The table lists the formation energy, band gap, volume per atom and density of states near the Fermi level of 8 crystals that contain potassium. We calculate all values with PBEsol in VASP 6.6.1. PBEsol usually gives band gaps that are smaller than the measured values.

\begin{tabular}{lrrrrr}
\hline
crystal & structure & formation energy (eV/atom) & band gap (eV) & volume per atom (Å³) & DOS within 0.2 eV of the Fermi level (states/eV per atom) \\
\hline
KNb2BiO6 & Amm2 & -2.230 & 0.000 & 13.2 & 0.4 \\
KNb2AlO6 & I-42m & -2.342 & 0.000 & 11.6 & 0.5 \\
KCrBr3 & cubic perovskite & -1.171 & 0.000 & 27.6 & 0.2 \\
KCrF3 & cubic perovskite & -2.462 & 0.000 & 14.0 & 0.2 \\
K2Ga2TeSO2 & Pmm2 & -1.120 & 0.000 & 22.8 & 0.2 \\
KCeRu2O6 & P4/mmm & -1.802 & 0.000 & 11.8 & 1.0 \\
K6SeC & R-3m & 0.248 & 0.000 & 43.2 & 0.8 \\
KPbSb & P4/nmm & -0.247 & 0.000 & 37.8 & 0.4 \\
\hline
\end{tabular}

The formation energy ranges from −2.462 eV/atom for KCrF3 up to 0.248 eV/atom for K6SeC. Most crystals follow one pattern here: the higher the formation energy, the larger the volume per atom. Compared with KCrF3, KCeRu2O6 goes against the trend. It has a higher formation energy, −1.802 eV/atom instead of −2.462 eV/atom, and still its volume per atom of 11.8 Å³ is smaller than the 14.0 Å³ of KCrF3. Taking the 4 crystals that contain oxygen as one group, we obtain a mean formation energy of −1.873 eV/atom. The other crystals give −0.908 eV/atom.